For 14 crystals that contain nickel, the table shows density of states near the Fermi level and Fermi velocity. These are results of PBEsol calculations run in FLEUR. Crystal structures were relaxed with PBE before these calculations. Mean atomic mass is taken from the formula rather than calculated.

```
crystal	structure	DOS within 0.2 eV of the Fermi level (states/eV per atom)	mean atomic mass (u)	mean Fermi velocity (×10⁵ m/s)
NiSi2	fluorite	0.3	38.29	6.8
NiAuSn2	P-3m1	0.5	123.27	7.0
LiNi2Sn	Heusler	0.6	60.76	5.2
NiPtTe2	P-3m1	0.6	127.24	5.2
Ni3Sb	Fm-3m	0.7	74.46	5.0
NiRuBi2	P-3m1	0.7	144.43	4.8
Fe2NiPt	P2/m	0.9	91.37	3.1
Co2NiRh	Pmm2	1.0	69.87	2.7
NiIrRu2	P3m1	1.0	113.26	3.8
NiRhRu2	P3m1	1.2	90.94	3.3
CoNi2Pd	C2/m	1.3	70.68	2.5
NiRu	R-3m	1.4	79.88	3.5
Ni2Pt	I4/mmm	1.6	104.16	2.8
NiPd	WC type	2.0	82.56	2.1
```

The density of states near the Fermi level ranges from 0.3 states/eV per atom for NiSi2 to 2.0 states/eV per atom for NiPd. A higher density of states near the Fermi level tends to go with a lower Fermi velocity, though not in every case. NiRu goes against this. Its density of states near the Fermi level is higher than that of Co2NiRh (1.4 states/eV per atom against 1.0 states/eV per atom), yet its Fermi velocity is higher (3.5 ×10⁵ m/s against 2.7 ×10⁵ m/s).